### The gap between filled and empty levels and maximum atomic spin moment of point defects in crystals that contain fluorine from calculation

Below are the gap between filled and empty levels and maximum atomic spin moment of 17 point defects in crystals that contain fluorine. They were calculated, not measured. The method was PBE, and the program was GPAW 26.7.0. Each crystal structure was first relaxed with PBEsol. The present values were calculated afterwards.

| crystal | crystal structure | defect | gap between filled and empty levels (eV) | max. spin moment of an atom (μB) |
|---|---|---|---|---|
| MgF2 | Pa-3 | 25% Cu | 0.513 | 0.747 |
| SrCdF4 | R-3m | Ag-doped, cell of 24 atoms | 0.670 | 0.557 |
| AlTlF4 | P4/mmm | 6.25% O | 0.000 | 0.384 |
| PH4F | P6_3mc | H vacancy (next to 1 P), cell of 35 atoms | 1.798 | 0.363 |
| BaSrI2F2 | P2_1/m | S-doped, cell of 24 atoms | 0.813 | 0.346 |
| KMgF3 | cubic perovskite | 25% Bi | 0.561 | 0.291 |
| PbF2 | R-3m | Se-doped, −3% biaxial strain in the (111) plane, cell of 24 atoms | 0.000 | 0.251 |
| LiF | rock salt | Cd-doped, cell of 32 atoms | 0.000 | 0.240 |
| RbKAlAgF6 | F-43m | Ag vacancy, cell of 39 atoms | 0.000 | 0.239 |
| Li4AgF5 | C2/m | Li vacancy (5-fold site), cell of 29 atoms | 0.033 | 0.215 |
| Mg3ZnF8 | C2/m | 16.7% Na | 0.000 | 0.205 |
| Li4NF | I4_1/a | C-doped, cell of 48 atoms | 0.315 | 0.200 |
| LuSc2F9 | Cmmm | Lu interstitial, cell of 25 atoms | 0.473 | 0.198 |
| BaSrLi2F6 | P4/mmm | 25% Cd | 0.069 | 0.177 |
| Li2ZrF6 | P-31m | Cu interstitial, cell of 28 atoms | 0.236 | 0.150 |
| KBe2BO3F2 | R32 | F vacancy, cell of 35 atoms | 0.631 | 0.067 |
| SrCaF4 | R-3m | F vacancy (10-fold site), cell of 23 atoms | 0.454 | 0.032 |

No clear tendency links the maximum atomic spin moment to the gap between filled and empty levels here.